Using VASP and PBEsol, we calculated the work function and surface energy of 7 films with (100) faces that contain sulfur, and the table that follows lists them for each crystal.

| crystal | crystal structure | film | work function (eV) | surface energy (J/m²) |
|---|---|---|---|---|
| Ga3SbS4(100) | I4/mmm | 5.4 Å | 4.02 | 0.2 |
| CsCoCuS2(100) | I-4m2 | 7.7 Å | 3.70 | 0.4 |
| V2SeS(100) | Pmmn | 9.6 Å | 4.30 | 1.2 |
| CoMo2S4(100) | C2/m | 11.0 Å | 3.89 | 2.6 |
| PdSeS(100) | Pca2_1 | 11.4 Å | 5.14 | 0.8 |
| CeBiS2O(100) | P4/nmm | 8.0 Å | 3.81 | 0.6 |
| VBS4(100) | I-4 | 12.6 Å | 5.25 | 0.2 |

For this set of crystals, the work function neither rises nor falls in any recognisable way with the surface energy. Of all the crystals here, VBS4(100) has the largest work function (5.25 eV), while CsCoCuS2(100) has the smallest (3.70 eV).